# Surface energy, mean nearest-neighbour distance, ionisation energy and minimum direct gap of films that contain nitrogen

This table collects calculated values for 8 films that contain nitrogen. The properties shown are surface energy, mean nearest-neighbour distance, ionisation energy and minimum direct gap, and every value comes from PBE calculations in VASP.

```
crystal         crystal structure    film  surface energy (J/m²)  mean nearest-neighbour distance (Å)  ionisation energy (eV)  minimum direct gap (eV)
B3AsN2(100)                  Imm2   4.3 Å                   0.82                                 1.61                     5.7                      0.5
LaTaN2F2(110)              Cmc2_1   3.7 Å                   0.14                                 2.04                     5.5                      2.8
GaInN2(100)                Pmn2_1   8.5 Å                   1.24                                 1.98                     5.4                      0.7
ZnSiN2(11-20)                R-3m   5.7 Å                   1.17                                 1.84                     5.4                      1.1
AlIn2N3(100)               Cmc2_1  15.4 Å                   1.42                                 1.99                     5.2                      0.8
CdSiN2(11-20)                 R3m   7.9 Å                   0.28                                 1.83                     5.1                      0.5
AlBN2(010)                     Cm   6.7 Å                   1.95                                 1.55                     5.0                      1.9
MgAl2N2(11-20)               R-3m   6.1 Å                   1.69                                 1.91                     4.0                      1.0
```

Among these crystals, the ionisation energy is highest for B3AsN2(100), where it reaches 5.7 eV. It is lowest for MgAl2N2(11-20), at 4.0 eV. Comparing any two crystals in the table, the one with the higher ionisation energy will usually have the lower surface energy. This is a general pattern rather than a rule without exceptions. One exception is given by GaInN2(100) and CdSiN2(11-20), with values of ionisation energy of 5.4 eV and 5.1 eV and values of surface energy of 1.24 J/m² and 0.28 J/m². Here the crystal with the higher ionisation energy, GaInN2(100), has the higher surface energy.